### The density and volume per atom of crystals that contain zinc

The following table gathers calculated density and volume per atom for 6 crystals that contain zinc. The calculations were performed in VASP 6.6.1 at the PBEsol level. The mean atomic mass is not a result of the calculations but follows directly from the chemical formula.

| crystal | structure | density (g/cm³) | mean atomic mass (u) | volume per atom (Å³) |
|---|---|---|---|---|
| Zn6Ni5Au | Pmmm | 10.059 | 74 | 12.1 |
| Sr3Zn6Sb2As4 | C2/m | 5.684 | 80 | 23.3 |
| ZnSn4Se5 | I4/mmm | 6.172 | 94 | 25.2 |
| ZnTl3 | Imm2 | 10.880 | 170 | 25.9 |
| Zn4CdTe5 | Cm | 5.765 | 101 | 29.1 |
| Mg2Zn3CdTe6 | P3m1 | 5.049 | 94 | 30.8 |

On the whole, crystals with a larger volume per atom also have a higher mean atomic mass, though the tendency is not without exceptions. Compare Mg2Zn3CdTe6 with ZnTl3. With 30.8 Å³ against 25.9 Å³, Mg2Zn3CdTe6 has a larger volume per atom, yet its mean atomic mass of 94 u is lower than the 170 u of ZnTl3.